Films that contain silver: mean nearest-neighbour distance and density of states near the Fermi level

Below are 7 films that contain silver with their mean nearest-neighbour distance and density of states near the Fermi level. All values were calculated with PBE using Quantum ESPRESSO 7.5.

| crystal | crystal structure | film | mean nearest-neighbour distance (Å) | DOS within 0.2 eV of the Fermi level (states/eV per atom) |
|---|---|---|---|---|
| AgAu(101) | – | 10 Å, Ag at the surface | 2.904 | 0.31 |
| LiAg(10-10) | NiAs type | 10.2 Å | 2.726 | 0.36 |
| Cu5Ag2Pt7(11-20) | – | 10 Å, Ag at the surface | 2.660 | 0.62 |
| Ag2W3(110) | – | 11 Å, Ag at the surface | 2.735 | 0.67 |
| MnGaNiAg(110) | P4mm | 6.1 Å | 2.527 | 0.68 |
| Y3AgAu(100) | – | 8 Å, Au at the surface | 2.977 | 1.35 |
| Ni2Ag3(001) | – | 10 Å, Ni at the surface | 2.703 | 1.67 |

The mean nearest-neighbour distance does not follow the density of states near the Fermi level in any clear way here. The mean nearest-neighbour distance of Y3AgAu(100) is the largest in the table, at 2.977 Å, and that of MnGaNiAg(110) the smallest, at 2.527 Å.